Here we have 14 crystals that contain zinc. Their density and volume per atom were computed with SevenNet-l3i5, using SevenNet. Unlike the other columns, the mean atomic mass needs no calculation, since the formula fixes it.

```json
[
  {"crystal": "Zn3Te2S", "structure": "I-4m2", "density (g/cm³)": 5.1, "volume per atom (Å³)": 26.30, "mean atomic mass (u)": 81},
  {"crystal": "Zn3Ga2Pt3", "structure": "Pmm2", "density (g/cm³)": 12.6, "volume per atom (Å³)": 15.22, "mean atomic mass (u)": 115},
  {"crystal": "La2Ti3ZnO10", "structure": "I-4m2", "density (g/cm³)": 5.3, "volume per atom (Å³)": 12.67, "mean atomic mass (u)": 40},
  {"crystal": "Mg3ZnO4", "structure": "Pm-3m", "density (g/cm³)": 4.3, "volume per atom (Å³)": 9.79, "mean atomic mass (u)": 25},
  {"crystal": "ScZnAlO4", "structure": "Imma", "density (g/cm³)": 4.3, "volume per atom (Å³)": 10.99, "mean atomic mass (u)": 29},
  {"crystal": "Zn5CdTe5O", "structure": "P3m1", "density (g/cm³)": 5.5, "volume per atom (Å³)": 27.75, "mean atomic mass (u)": 91},
  {"crystal": "ZnCdO2", "structure": "Cmmm", "density (g/cm³)": 5.7, "volume per atom (Å³)": 15.31, "mean atomic mass (u)": 52},
  {"crystal": "ZnSe", "structure": "P3m1", "density (g/cm³)": 5.1, "volume per atom (Å³)": 23.66, "mean atomic mass (u)": 72},
  {"crystal": "MgZnHg2Se4", "structure": "I-42m", "density (g/cm³)": 6.0, "volume per atom (Å³)": 28.08, "mean atomic mass (u)": 101},
  {"crystal": "ZnCuS2", "structure": "P-4m2", "density (g/cm³)": 4.2, "volume per atom (Å³)": 18.87, "mean atomic mass (u)": 48},
  {"crystal": "RbZnF3", "structure": "cubic perovskite", "density (g/cm³)": 4.7, "volume per atom (Å³)": 14.66, "mean atomic mass (u)": 42},
  {"crystal": "Mg5Zn3Cd2Te10", "structure": "Pm", "density (g/cm³)": 4.5, "volume per atom (Å³)": 33.44, "mean atomic mass (u)": 91},
  {"crystal": "Zn2SeS", "structure": "R3m", "density (g/cm³)": 4.6, "volume per atom (Å³)": 21.92, "mean atomic mass (u)": 60},
  {"crystal": "MgZnSi2P4", "structure": "P2_1", "density (g/cm³)": 2.7, "volume per atom (Å³)": 20.39, "mean atomic mass (u)": 34}
]
```

- For the density, the extremes are Zn3Ga2Pt3 (12.6 g/cm³) and MgZnSi2P4 (2.7 g/cm³).
- If you compare crystals two at a time, the one with the higher mean atomic mass mostly also has the higher density.
- The tendency does not hold for Mg5Zn3Cd2Te10 and La2Ti3ZnO10. The mean atomic mass is 91 u for Mg5Zn3Cd2Te10 and 40 u for La2Ti3ZnO10, while the density is 4.5 g/cm³ and 5.3 g/cm³ respectively, so the density of Mg5Zn3Cd2Te10 is lower.
- Although the atoms of Mg5Zn3Cd2Te10 are heavier than those of La2Ti3ZnO10, Mg5Zn3Cd2Te10 is the less dense of the two. This comes down to volume per atom: 33.44 Å³ for Mg5Zn3Cd2Te10 against 12.67 Å³ for La2Ti3ZnO10.
- The same thing happens with Zn3Te2S and ZnCdO2. Here Zn3Te2S has the higher mean atomic mass, 81 u against 52 u, yet its density is lower: 5.1 g/cm³ for Zn3Te2S and 5.7 g/cm³ for ZnCdO2.
- Density depends on both mass and volume. For Zn3Te2S the heavier atoms are outweighed by the larger volume per atom, 26.30 Å³ compared with 15.31 Å³ for ZnCdO2, so Zn3Te2S ends up less dense.